Mean nearest-neighbour distance and ionisation energy computed for films with (11-20) faces that contain phosphorus

Calculations with PBEsol in GPAW give the mean nearest-neighbour distance and ionisation energy of the 8 films with (11-20) faces that contain phosphorus shown in the table.

| crystal | crystal structure | film | mean nearest-neighbour distance (Å) | ionisation energy (eV) |
|---|---|---|---|---|
| Al2SbP(11-20) | P3m1 | 4.1 Å | 2.385 | 5.537 |
| ZnSiP2(11-20) | R3m | 3.8 Å | 2.199 | 5.865 |
| Cd2PI(11-20) | P3m1 | 6.5 Å | 2.552 | 5.418 |
| In2AsP(11-20) | R3m | 8.4 Å | 2.547 | 5.071 |
| GeSnPCl(11-20) | R3m | 7.8 Å | 2.506 | 4.669 |
| Cd2PCl(11-20) | R3m | 6.5 Å | 2.446 | 5.494 |
| AlInP2(11-20) | R3m | 4.0 Å | 2.353 | 5.750 |
| AlInSbP(11-20) | R3m | 4.3 Å | 2.438 | 5.321 |

The mean nearest-neighbour distance is largest for Cd2PI(11-20) and smallest for ZnSiP2(11-20), at 2.552 Å and 2.199 Å respectively. In general, the larger the mean nearest-neighbour distance, the lower the ionisation energy, although the trend is not strict. An exception: Cd2PI(11-20) has a larger mean nearest-neighbour distance than GeSnPCl(11-20) (2.552 Å and 2.506 Å), but the ionisation energy of Cd2PI(11-20), 5.418 eV, is higher than that of GeSnPCl(11-20), 4.669 eV.